## Computed substitution energy, distance to the site's neighbours and change in volume per atom for bismuth-doped crystals

Calculated values of the substitution energy, distance to the site's neighbours and change in volume per atom for 10 bismuth-doped crystals are summarized below. The calculations used PET-OMat-S as implemented in UPET.

```
crystal,crystal structure,defect,substitution energy (eV),mean distance to neighbours (Å),change in volume (%)
MgAlGaO4,Imma,"Bi-doped, cell of 28 atoms",6.7,2.2372,6.3
LuSc2F9,Cmmm,"Bi-doped, cell of 24 atoms",6.5,2.2459,6.2
CoSi2,fluorite,"Bi-doped, cell of 24 atoms",3.0,2.4857,5.9
SnSiO4,Cmmm,"Bi-doped, cell of 24 atoms",3.2,2.1960,3.9
Hf2Nb2CN3,Pm,"Bi-doped, cell of 32 atoms",6.0,2.4295,3.2
MnPt3,Cu3Au type,"Bi-doped, cell of 32 atoms",1.5,2.8817,2.5
Sr2As,I4/mmm,"Bi-doped, cell of 30 atoms",0.5,3.5135,1.9
Cu2HgSiTe4,I-42m,"Bi-doped, cell of 40 atoms",0.9,3.0606,1.4
La5Sb3,P6_3/mcm,"Bi-doped, cell of 32 atoms",0.5,3.4355,0.4
MgAu2Sn2Pb,R3m,"Bi-doped, cell of 24 atoms",0.1,3.2884,0.0
```

In general, the distance to the site's neighbours is smaller where the substitution energy is higher, with some exceptions. Compared with Bi-doped SnSiO4, Bi-doped LuSc2F9 has a higher substitution energy (6.5 eV versus 3.2 eV) but a distance to the site's neighbours that is larger (2.2459 Å versus 2.1960 Å), contrary to the general tendency. Of all entries, Bi-doped Sr2As shows the largest distance to the site's neighbours and Bi-doped SnSiO4 the smallest, at 3.5135 Å and 2.1960 Å respectively. The defects are neutral, and their energies are given for atoms exchanged with the pure elements.